## Crystals of space group P3m1, with calculated minimum direct gaps

Listed below are 8 crystals of space group P3m1 with their minimum direct gaps, as calculated with LDA in GPAW. Structural relaxation had been carried out earlier with a different method, PBEsol. The column of mean atomic masses was obtained from the formulas, not from the calculations.

| crystal | minimum direct gap (eV) | mean atomic mass (u) |
|---|---|---|
| YAl3N4 | 2.5 | 28 |
| HfSiGe2O8 | 3.1 | 40 |
| MgZnCdO3 | 1.1 | 42 |
| Y3AlN4 | 2.1 | 44 |
| Mg4Se3S | 2.5 | 46 |
| GaIn2P3 | 0.4 | 65 |
| Cd6SeS5 | 0.6 | 76 |
| GePb2Te3 | 0.5 | 145 |

The table showed a tendency for crystals of larger minimum direct gap to have a lower mean atomic mass. Not every crystal followed this tendency. Mg4Se3S, with a minimum direct gap of 2.5 eV, had a larger minimum direct gap than MgZnCdO3 (1.1 eV), yet its mean atomic mass of 46 u was higher than the 42 u of MgZnCdO3.